# Calculated minimum direct gaps of crystals of space group R3m

Consider the 7 crystals of space group R3m in the table below, whose minimum direct gaps have been obtained from DD-RSH-CAM calculations run in VASP. We start from structures that had already been relaxed with PBEsol. Unlike the other columns, the mean atomic mass needs no calculation of this kind, since it follows from the formula.

```
crystal     minimum direct gap (eV)  mean atomic mass (u)
NbAu3Te3Se                     1.88                143.20
NbAg3Te3Se                     2.32                109.79
NbCu3Te3Se                     2.20                 93.16
Li3NbTe3Se                     3.38                 71.94
YScIn2N4                       2.49                 52.44
ScGaIn2N4                      2.43                 50.04
ScAlIn2N4                      2.89                 44.70
```

The minimum direct gap is largest for Li3NbTe3Se, at 3.38 eV, and smallest for NbAu3Te3Se, at 1.88 eV. Broadly speaking, the crystals with a higher mean atomic mass are those with a smaller minimum direct gap, though the link is a tendency rather than a rule. One exception is Li3NbTe3Se compared with ScGaIn2N4. Its mean atomic mass of 71.94 u exceeds the 50.04 u of ScGaIn2N4, while its minimum direct gap of 3.38 eV is larger than the 2.43 eV of ScGaIn2N4. Along NbCu3Te3Se 2.20 eV, NbAg3Te3Se 2.32 eV, NbAu3Te3Se 1.88 eV, where only one element is exchanged for its neighbour in the same group, the minimum direct gap changes direction along the way.